# Results for point defects in crystals that contain nickel: density of states near the Fermi level, outward shift of the neighbours and defect formation energy

Here you'll find 14 point defects in crystals that contain nickel. For each, the density of states near the Fermi level, outward shift of the neighbours and defect formation energy were calculated with PBEsol in VASP.

```
crystal   crystal structure                                      defect  DOS within 0.4 eV of the Fermi level (states/eV per atom)  mean outward shift of neighbours (Å)  defect formation energy (eV)
BaNi2P4              I4/mmm                Ba vacancy, cell of 27 atoms                                                        0.4                                -0.009                         3.919
LaNi2Si                R-3m                La vacancy, cell of 31 atoms                                                        0.7                                -0.011                         3.675
HfAlNi                P-62m                Hf vacancy, cell of 26 atoms                                                        0.6                                -0.066                         3.360
Ni3PtSi4                 R3         Si-on-Pt antisite, cell of 32 atoms                                                        0.4                                 0.026                         2.670
CoNiSi4                Pmmn                Ni vacancy, cell of 23 atoms                                                        0.2                                -0.102                         2.563
NiSe                    R3m                Se vacancy, cell of 29 atoms                                                        0.6                                 0.063                         2.190
LaNi2B2C             I4/mmm          Ni-on-B antisite, cell of 30 atoms                                                        0.4                                 0.347                         1.926
Al3NiRh2              P-3m1                Rh vacancy, cell of 35 atoms                                                        0.5                                -0.087                         1.663
Ni2Pd                 P-3m1                Ni vacancy, cell of 26 atoms                                                        1.5                                -0.017                         1.585
NiSe2                  Pa-3         Ni-on-Se antisite, cell of 24 atoms                                                        0.7                                -0.002                         1.139
CoNi3Si8              Pm-3m         Ni-on-Si antisite, cell of 24 atoms                                                        0.3                                 0.082                         0.510
Al4NiCu3               Pmmm  Cu vacancy (8-fold site), cell of 31 atoms                                                        0.2                                -0.088                         0.191
NiPdP                 P-62m         Ni-on-Pd antisite, cell of 27 atoms                                                        0.5                                -0.055                         0.030
CoNi3Pd4               R-3m         Pd-on-Co antisite, cell of 32 atoms                                                        1.4                                 0.048                        -0.351
```

Among these, the Ni-on-B antisite in LaNi2B2C has the largest outward shift of the neighbours (0.347 Å) and the Ni vacancy in CoNiSi4 has the smallest outward shift of the neighbours (-0.102 Å). The outward shift of the neighbours doesn't follow the density of states near the Fermi level in any obvious pattern across this table. The mean outward shift of the neighbours is -0.080 Å across the 3 crystals that contain aluminium, compared with 0.034 Å across the others. All defects here are neutral. Their energies refer to atoms exchanged with the pure elements.